## Films with (110) faces: density of states near the Fermi level and work function

For 10 films with (110) faces, I give the density of states near the Fermi level and work function below. These are calculated values, obtained with PBE as implemented in GPAW.

```
crystal       crystal structure                    film  DOS within 0.2 eV of the Fermi level (states/eV per atom)  work function (eV)
AlCo(110)             CsCl type                  16.2 Å                                                        0.5               4.877
AlPt(110)                P4/mmm                   6.8 Å                                                        0.4               4.702
WMo(110)              CsCl type                  13.5 Å                                                        0.7               4.669
TaIrSi2(110)             Pmn2_1                  10.0 Å                                                        0.5               4.652
CdAuSb(110)        half-Heusler                   7.1 Å                                                        0.4               4.490
ZnCu(110)             CsCl type                   4.2 Å                                                        0.5               4.402
HfC(110)              rock salt                   8.2 Å                                                        0.4               3.759
HfN(110)              rock salt                   4.8 Å                                                        0.7               3.675
NaYInAg(110)                  –  8 Å, In at the surface                                                        0.7               3.367
LuH2(110)              fluorite                   7.1 Å                                                        0.3               2.018
```

There is no evident trend connecting the work function with the density of states near the Fermi level in these data. With work functions of 4.669 eV and 4.652 eV, WMo(110) and TaIrSi2(110) are almost alike. Their densities of states near the Fermi level, 0.7 states/eV per atom and 0.5 states/eV per atom, are not. I find the largest work function for AlCo(110) (4.877 eV) and the smallest for LuH2(110) (2.018 eV).